Calculated mean nearest-neighbour distance, formation energy and maximum atomic spin moment of crystals that contain iron

Calculations with LDA in the unnamed code gave the mean nearest-neighbour distance, formation energy and maximum atomic spin moment listed here for 10 crystals that contain iron.

| crystal | mean nearest-neighbour distance (Å) | formation energy (eV/atom) | max. spin moment of an atom (μB) |
|---|---|---|---|
| Fe2NiPt (Cmmm) | 2.5347 | -0.0740 | 2.56 |
| FeCu3Se2S2 (P-42m) | 2.2574 | -0.2751 | 2.51 |
| FeNiS2 (Fd-3m) | 2.3150 | -0.3335 | 2.34 |
| RbVFeO6 (Imma) | 1.9219 | -1.8275 | 1.54 |
| MnFe2Ni5Pt4 (Pmm2) | 2.5390 | -0.1322 | 3.11 |
| MnFe5Se6 (P-3m1) | 2.3816 | -0.1935 | 2.45 |
| Fe3CoNi8 (P2/m) | 2.4235 | -0.0608 | 2.69 |
| FeCoNiPt (Pmmm) | 2.5171 | -0.1028 | 2.74 |
| Sr3ZnFe2O6 (P4/mmm) | 2.0711 | -2.2392 | 2.22 |
| Sr3Fe2CuO6 (P4/mmm) | 2.0512 | -2.1804 | 2.14 |

MnFe2Ni5Pt4 had the largest maximum atomic spin moment, 3.11 μB, and RbVFeO6 the smallest, 1.54 μB. As a tendency, crystals with a larger maximum atomic spin moment also showed a larger mean nearest-neighbour distance. FeCu3Se2S2 and FeNiS2 went against this. FeCu3Se2S2 had the larger maximum atomic spin moment, 2.51 μB against 2.34 μB, but its mean nearest-neighbour distance, 2.2574 Å, was smaller than the 2.3150 Å of FeNiS2. For the crystals that contain oxygen, 3 in all, the mean maximum atomic spin moment came to 1.97 μB. The others averaged 2.63 μB.